## Crystals that contain sodium: band gap, static permittivity and electronic permittivity

For 7 crystals that contain sodium, the band gap, static permittivity and electronic permittivity were calculated with PBE, using Quantum ESPRESSO. The results are given in the following table. The column for mean atomic mass is obtained from the formula of each crystal and not from the calculations.

```
crystal               mean atomic mass (u)  band gap (eV)  static relative permittivity  electronic relative permittivity
NaLiTiCu2Se4 (P-42m)                    58           1.26                           7.5                               5.7
NaAg3I4 (P-43m)                        107           1.80                           6.4                               4.3
NaAg3Cl4 (P-43m)                        61           1.86                           6.1                               3.2
NaInO2 (R-3m)                           42           1.92                          11.0                               4.0
Cs2NaInCl6 (Fm-3m)                      62           2.96                           9.5                               2.8
Na3I2Br (P-3m1)                         67           3.36                           8.0                               3.2
NaAsF6 (R-3)                            26           4.85                           3.8                               1.8
```

The largest band gap in the table is that of NaAsF6, at 4.85 eV, and the smallest is that of NaLiTiCu2Se4, at 1.26 eV. The data indicate that a lower electronic permittivity is usually found alongside a larger band gap. Against the tendency, NaInO2 shows a larger band gap than NaAg3Cl4 (1.92 eV against 1.86 eV) together with a higher electronic permittivity (4.0 against 3.2).